Using VASP at the PBEsol level, we calculated the volume per atom, density of states near the Fermi level and density of 11 crystals of three elements. The results are tabulated below.

```
crystal,structure,volume per atom (Å³),DOS within 0.2 eV of the Fermi level (states/eV per atom),density (g/cm³)
Na2AlIn,F-43m,22.4,0.20,3.5
Li2CuP,Heusler,11.9,0.29,3.8
SiGeSn,Imm2,25.2,0.09,4.8
AlB4As5,R3m,15.2,0.09,4.8
AlPd2Si2,P-3m1,15.3,0.40,6.4
Pb3SbP,Pmm2,33.8,0.33,7.6
Al4Co2Pt,Cm,13.0,0.55,7.7
NbZn2Fe,P4/mmm,13.9,0.55,8.3
In4Cu3Au,P2/m,19.2,0.42,9.1
TiNb2Ru3,P-3m1,15.0,1.17,9.9
FeRu6Sb,P4/mmm,13.7,1.11,11.9
```

The density and the density of states near the Fermi level broadly move together: crystals with a higher density mostly show a higher density of states near the Fermi level. The tendency does not hold for SiGeSn and Na2AlIn. The density is 4.8 g/cm³ for SiGeSn and 3.5 g/cm³ for Na2AlIn, while the density of states near the Fermi level is 0.09 states/eV per atom and 0.20 states/eV per atom respectively, so the density of states near the Fermi level of SiGeSn is lower. The 4 crystals that contain aluminium have a mean density of 5.6 g/cm³, compared with 7.9 g/cm³ for the rest.